# Minimum optical phonon frequency and shear modulus of crystals that contain palladium

I calculated the minimum optical phonon frequency and shear modulus of 13 crystals that contain palladium with PET-OMat-S, using UPET, and the values are collected in the table below.

```
crystal,structure,min. optical phonon at Γ (cm⁻¹),shear modulus (GPa)
Ni2PdRuSi2Ge2,Pm,106,65
Pd3Sn2Sb2,Cm,54,24
MnFe3Co2Pd2,P4mm,77,68
PdPtSi2,P4/mmm,48,7
NiPdBiSb,P3m1,94,28
Fe2PdPt,P4/mmm,86,83
HfPdSi2,Pmc2_1,71,40
FePd6Pt,Cmcm,61,55
SrZrPd2Bi2,R3m,50,28
MnFeNi3Pd3,Pmm2,108,75
PdPtTe4,P-3m1,33,26
MnFeNi3Pd3,Amm2,100,74
FeCo2Pd,Pmmm,119,52
```

I see a general trend: a higher shear modulus usually comes with a higher minimum optical phonon frequency. Compare Fe2PdPt with FeCo2Pd. The shear modulus of Fe2PdPt is 83 GPa, that of FeCo2Pd 52 GPa, but the minimum optical phonon frequency of Fe2PdPt, 86 cm⁻¹, is lower than that of FeCo2Pd, 119 cm⁻¹. FePd6Pt and NiPdBiSb likewise do not fit. Although the shear modulus of FePd6Pt is higher (55 GPa versus 28 GPa), FePd6Pt has a minimum optical phonon frequency of 61 cm⁻¹, which is lower than the 94 cm⁻¹ I got for NiPdBiSb. Among the 6 crystals that contain iron, the mean shear modulus is 68 GPa, compared with 31 GPa for the remaining ones. Fe2PdPt comes out on top in shear modulus at 83 GPa, while PdPtSi2 sits at the bottom with 7 GPa.